# Density, formation energy and volume per atom across crystals of space group Fm-3m

The numbers below are calculated, not measured. They give density, formation energy and volume per atom for 15 crystals of space group Fm-3m, from SevenNet-l3i5 runs in SevenNet 0.13.0. The mean atomic mass only depends on the formula. It isn't one of the calculated values.

| crystal | density (g/cm³) | formation energy (eV/atom) | mean atomic mass (u) | volume per atom (Å³) |
|---|---|---|---|---|
| Na2PtH6 | 4.130 | -0.343 | 27.5 | 11.0 |
| Mn3Al | 6.835 | -0.123 | 47.9 | 11.6 |
| NaLaRu2O6 | 6.250 | -1.597 | 46.0 | 12.2 |
| Ca2ScReO6 | 5.269 | -2.554 | 40.7 | 12.8 |
| Sr2MgTeO6 | 5.459 | -2.301 | 42.3 | 12.9 |
| Sr2AlBiO6 | 6.433 | -2.226 | 50.7 | 13.1 |
| Ba2LiReO6 | 6.706 | -2.332 | 56.4 | 14.0 |
| KLaHf2O6 | 7.435 | -3.210 | 63.1 | 14.1 |
| TaPb2AsO6 | 9.027 | -1.589 | 76.6 | 14.1 |
| Sr2ZrSnO6 | 5.577 | -2.709 | 48.1 | 14.3 |
| ZrSnPb2O6 | 8.269 | -1.891 | 72.0 | 14.5 |
| SrIrPb2O6 | 8.448 | -1.174 | 79.0 | 15.5 |
| Sc6In2CN | 4.742 | -0.921 | 52.5 | 18.4 |
| K2ReI6 | 4.612 | -0.758 | 114.0 | 41.0 |
| Cs3LuBr6 | 3.740 | -1.935 | 105.3 | 46.8 |

The largest volume per atom in the table belongs to Cs3LuBr6 (46.8 Å³). The smallest belongs to Na2PtH6 (11.0 Å³). If you sort by volume per atom, the mean atomic mass mostly rises along with it. A larger volume per atom tends to mean a higher mean atomic mass. Sc6In2CN and TaPb2AsO6 go against this. Sc6In2CN has the larger volume per atom of the two (18.4 Å³ against 14.1 Å³), but its mean atomic mass is lower: 52.5 u against 76.6 u. Group the crystals by whether they contain oxygen. The 10 that do have a mean volume per atom of 13.8 Å³. The others come to 25.8 Å³.